Crystals that contain germanium: band gaps

Below you will find 9 crystals that contain germanium. Their band gaps were computed with TASK in GPAW 26.7.0. We did not relax the structures with the same method. They had already been relaxed with rev-vdW-DF2. The mean atomic mass in the table is not a calculated result. It follows directly from the formula.

| crystal | structure | mean atomic mass (u) | band gap (eV) |
|---|---|---|---|
| Ge2As2Te5 | P-3m1 | 103.68 | 0.243 |
| Ge2SeS | R-3m | 64.07 | 0.286 |
| CrGeTe3 | R-3 | 101.49 | 0.356 |
| InTlGeI3Cl3 | R3m | 97.65 | 0.475 |
| Sc2Ge2Te5 | P-3m1 | 97.02 | 0.778 |
| Ge2SeS | Amm2 | 64.07 | 0.990 |
| Y2Ge2O5 | P-3m1 | 44.79 | 1.156 |
| Ge4Se3S | Pm | 69.94 | 1.332 |
| ZnGeO2 | Cmc2_1 | 42.50 | 2.335 |

Crystals with a higher mean atomic mass tend to have a smaller band gap, though not in every case. An example that breaks the pattern: Sc2Ge2Te5 (mean atomic mass 97.02 u, band gap 0.778 eV) and Ge2SeS (R-3m) (mean atomic mass 64.07 u, band gap 0.286 eV). Although the mean atomic mass of Sc2Ge2Te5 is higher, its band gap is larger. Averaged over the 3 crystals that contain tellurium, the band gap is 0.459 eV, compared with 1.096 eV for the rest.